Films with (11-20) faces that contain carbon and their surface energy and mean nearest-neighbour distance

Below you'll find the surface energy and mean nearest-neighbour distance of 17 films with (11-20) faces that contain carbon. Everything was calculated in SevenNet at the SevenNet-0 level.

\begin{tabular}{lrrrr}
\hline
crystal & crystal structure & film & surface energy (J/m²) & mean nearest-neighbour distance (Å) \\
\hline
HfSiC2(11-20) & P3m1 & 6.7 Å & 2.0 & 1.899 \\
Si2GeC(11-20) & P3m1 & 6.8 Å & 0.6 & 1.983 \\
TiSiC2(11-20) & P6\_3mc & 8.1 Å & 2.3 & 1.884 \\
Si3Ge2C(11-20) & P3m1 & 7.3 Å & 0.5 & 2.147 \\
ZrNbC2(11-20) & R-3m & 8.0 Å & 2.9 & 2.186 \\
CaCN2(11-20) & R-3m & 7.4 Å & 0.6 & 1.518 \\
TaNbC(11-20) & P3m1 & 7.8 Å & 3.0 & 2.132 \\
Li3LaSeC(11-20) & P3m1 & 8.1 Å & 0.3 & 2.256 \\
Ta2CS(11-20) & R-3m & 4.9 Å & 1.5 & 2.228 \\
HgSnCO(11-20) & R3m & 10.9 Å & 0.6 & 2.088 \\
Si2GeSnC2(11-20) & P3m1 & 3.5 Å & 0.8 & 1.960 \\
TiTaCN(11-20) & R3m & 7.7 Å & 2.4 & 2.068 \\
KCaCO3F(11-20) & P-6m2 & 5.2 Å & 0.4 & 1.794 \\
TiWC2(11-20) & P-6m2 & 5.4 Å & 2.0 & 2.000 \\
HfTaCN(11-20) & R3m & 9.5 Å & 2.1 & 2.150 \\
SiPbC2(11-20) & P3m1 & 5.1 Å & 0.5 & 1.943 \\
TiNbCN(11-20) & R3m & 6.1 Å & 2.4 & 2.035 \\
\hline
\end{tabular}

Between surface energy and mean nearest-neighbour distance there's no clear relation in this table. Of all the crystals listed, Li3LaSeC(11-20) comes out with the largest mean nearest-neighbour distance, 2.256 Å, while CaCN2(11-20) has the smallest, 1.518 Å.